**Crystals that contain bromine: transverse speed of sound, effective electron mass, minimum direct gap and maximum zone-centre phonon frequency without LO shift**

For 7 crystals that contain bromine, the transverse speed of sound, effective electron mass, minimum direct gap and maximum zone-centre phonon frequency without LO shift given below were calculated with GFN1-xTB using tblite.

```
crystal     structure  transverse speed of sound (km/s)  electron mass (mₑ)  minimum direct gap (eV)  max. phonon at Γ, no LO shift (cm⁻¹)
Cu4Br3Cl        Pm-3m                             2.000                 0.2                    1.774                                175.46
Cu3BrCl2         Immm                             2.113                 0.3                    1.478                                221.83
CuBr      zinc blende                             1.553                 0.3                    2.183                                168.58
Cu2HgBr4        I-42m                             1.172                 0.4                    2.489                                181.74
AgBr        rock salt                             1.322                 0.6                    3.076                                 64.78
Ag4Br3Cl        Pm-3m                             1.263                 0.6                    3.081                                133.85
Ag3BrCl2         Immm                             1.139                 0.7                    2.142                                184.77
```

Among these crystals the maximum zone-centre phonon frequency without LO shift is highest for Cu3BrCl2 (221.83 cm⁻¹) and lowest for AgBr (64.78 cm⁻¹). A higher maximum zone-centre phonon frequency without LO shift tends to go with a smaller minimum direct gap.

The tendency does not hold for Cu2HgBr4 and Cu4Br3Cl: the maximum zone-centre phonon frequency without LO shift of Cu2HgBr4 is higher (181.74 cm⁻¹ against 175.46 cm⁻¹), while its minimum direct gap is larger (2.489 eV against 1.774 eV). The maximum zone-centre phonon frequency without LO shift averages 186.90 cm⁻¹ among the 4 crystals that contain copper and 127.80 cm⁻¹ among the rest.